## Net spin moment per atom and volume per atom of crystals of space group P-4m2 that contain nitrogen

Listed: net spin moment per atom and volume per atom of 8 crystals of space group P-4m2 that contain nitrogen, computed with PBE in GPAW.

| crystal | net moment per atom (μB) | volume per atom (Å³) |
|---|---|---|
| RbScFeN2 | 0.44 | 19.4 |
| KCrCuN2 | 0.40 | 15.5 |
| RbScCuN2 | 0.13 | 19.1 |
| Mn3NiN | 0.00 | 11.2 |
| Mn3AgN | 0.00 | 12.5 |
| Mn3CuN | 0.00 | 11.4 |
| Mn3SnN | 0.00 | 12.2 |
| Mn3PdN | 0.00 | 12.1 |

Where the volume per atom is larger, the net spin moment per atom is usually larger as well. Against this trend, the net spin moment per atom of RbScCuN2 (0.13 μB) is smaller than that of KCrCuN2 (0.40 μB), even though the volume per atom of RbScCuN2 (19.1 Å³) is larger than that of KCrCuN2 (15.5 Å³). The 5 crystals that contain manganese have a mean volume per atom of 11.9 Å³, the others a mean of 18.0 Å³. A close match in volume per atom is found for RbScFeN2 and RbScCuN2, at 19.4 Å³ and 19.1 Å³. In net spin moment per atom they are clearly apart, at 0.44 μB and 0.13 μB. The largest volume per atom is found for RbScFeN2 (19.4 Å³), the smallest for Mn3NiN (11.2 Å³).